The table lists the distance to the site's neighbours, substitution energy and density of states near the Fermi level of 16 point defects in crystals that contain boron, calculated with PBEsol in the unnamed plane-wave code.

| crystal | crystal structure | defect | mean distance to neighbours (Å) | substitution energy (eV) | DOS within 0.4 eV of the Fermi level (states/eV per atom) |
|---|---|---|---|---|---|
| InBSbN | R3m | C-doped, cell of 28 atoms | 1.5645 | 1.302 | 0.1 |
| B13C2 | R-3m | O-doped, cell of 60 atoms | 1.8856 | 0.052 | 0.1 |
| MgB2 | P6/mmm | P-doped, cell of 72 atoms | 1.9093 | −0.441 | 0.2 |
| ZrB2 | P6/mmm | P-doped, cell of 24 atoms | 1.9517 | 1.958 | 0.2 |
| YB4 | P4/mbm | Al-doped, cell of 40 atoms | 1.9531 | 5.256 | 0.1 |
| WB3 | R-3m | Al-doped, cell of 32 atoms | 1.9792 | 3.820 | 0.1 |
| Ni2B | I4/mcm | C-doped, cell of 24 atoms | 2.1071 | 2.209 | 0.6 |
| Ru2B3 | P6_3/mmc | Ni-doped, cell of 40 atoms | 2.1221 | 1.391 | 0.2 |
| LuOs3B2 | P6/mmm | Ru-doped, cell of 36 atoms | 2.1684 | −0.336 | 0.6 |
| RuB2 | Pmmn | Ag-doped, cell of 48 atoms | 2.2684 | 4.546 | 0.3 |
| WB2 | P6_3/mmc | V-doped, cell of 48 atoms | 2.2965 | −1.247 | 0.3 |
| VB2 | P6/mmm | Hf-doped, cell of 24 atoms | 2.3530 | 0.014 | 0.4 |
| ThWB4 | Cmmm | Fe-doped, cell of 24 atoms | 2.4074 | 0.541 | 0.4 |
| Fe2B | I4/mcm | Cu-doped, cell of 24 atoms | 2.4720 | 1.073 | 0.9 |
| LaBC | I4mm | Lu-doped, cell of 24 atoms | 2.7030 | −0.275 | 0.3 |
| ThTiB4 | Cmmm | La-doped, cell of 24 atoms | 2.9106 | 0.974 | 0.4 |

Among these crystals, the distance to the site's neighbours is largest for La-doped ThTiB4 and smallest for C-doped InBSbN, at 2.9106 Å and 1.5645 Å respectively. As a rule, the crystals with the larger distance to the site's neighbours are also those whose density of states near the Fermi level is higher. Lu-doped LaBC and C-doped Ni2B go against this tendency. The distance to the site's neighbours of Lu-doped LaBC is larger (2.7030 Å against 2.1071 Å), while its density of states near the Fermi level is lower: 0.3 states/eV per atom against 0.6 states/eV per atom.

The energies assume neutral defects and take the pure elements as the source and sink of the exchanged atoms.